# Results for crystals that contain gold: density, shear modulus and Fermi velocity

Below are calculated values for 9 crystals that contain gold. The table gives the density, shear modulus and Fermi velocity, computed with PBE in SIESTA. The mean atomic mass is not a result of the calculations. It follows from the formula.

```
crystal                mean atomic mass (u)  density (g/cm³)  shear modulus (GPa)  mean Fermi velocity (×10⁵ m/s)
AuBi2 (fluorite)                     204.98           11.317                    9                           12.30
ZnAlAu (half-Heusler)                 96.44            8.558                   12                           12.03
AlAu3 (Cu3Au type)                   154.47           14.827                   24                           11.09
Al2Au (antifluorite)                  83.64            7.370                   38                           11.05
ZnAu3 (Cu3Au type)                   164.07           15.761                   22                           10.56
Au3Pd (Cu3Au type)                   174.33           16.765                   22                            8.66
LuAu (CsCl type)                     185.97           14.100                   44                            7.09
ScZn2Au (Heusler)                     93.17            9.485                   40                            6.48
InNiAu2 (Pmmm)                       141.86           13.962                   36                            4.78
```

The shear modulus ranges from 9 GPa for AuBi2 to 44 GPa for LuAu. Crystals with a higher shear modulus mostly have a lower Fermi velocity. Al2Au and Au3Pd break the tendency. With 38 GPa, Al2Au has a higher shear modulus than Au3Pd, which has 22 GPa. Yet the Fermi velocity of Al2Au, 11.05 ×10⁵ m/s, is higher than that of Au3Pd, 8.66 ×10⁵ m/s.